**Crystals of space group Cmmm: shear modulus and Debye temperature**

For 18 crystals of space group Cmmm, the shear modulus and Debye temperature given here were computed at the PBEsol level using Quantum ESPRESSO 7.5. The mean atomic mass is not a calculated result but follows directly from the chemical formula.

```
crystal	shear modulus (GPa)	mean atomic mass (u)	elastic Debye temperature (K)
ZrGe2SnO8	105.30	40	621
TaAl	69.81	104	338
TaW3	130.80	183	347
K2PtI2Br2	6.24	98	118
SrCaCu4Si4	61.92	49	457
ScZrCo4Si4	108.95	48	592
TiNbMo2	67.67	83	372
BaSrAl8	28.11	44	345
Ta3VC4	228.54	80	638
HfSnO4	96.16	60	495
HfGe2SnO8	109.67	48	582
TiGe2SnO8	113.61	37	669
Ta3NbC4	225.88	85	620
Na2YSe2F	24.82	52	301
NbWMo2	116.64	117	409
TiAl6W	106.28	49	588
Al3Cu5	60.73	50	434
LaYRu4Si4	81.10	74	429
```

There is a general tendency for the shear modulus to increase along with the Debye temperature, with some departures from it. A case that does not fit is the comparison of ZrGe2SnO8 (Debye temperature 621 K, shear modulus 105.30 GPa) with TaW3 (Debye temperature 347 K, shear modulus 130.80 GPa), where the higher Debye temperature is accompanied by a lower shear modulus.

Replacing one element by the next one down its group does not change the shear modulus in a single direction: TiGe2SnO8 113.61 GPa, ZrGe2SnO8 105.30 GPa, HfGe2SnO8 109.67 GPa. The shear moduli range from 6.24 GPa for K2PtI2Br2 to 228.54 GPa for Ta3VC4.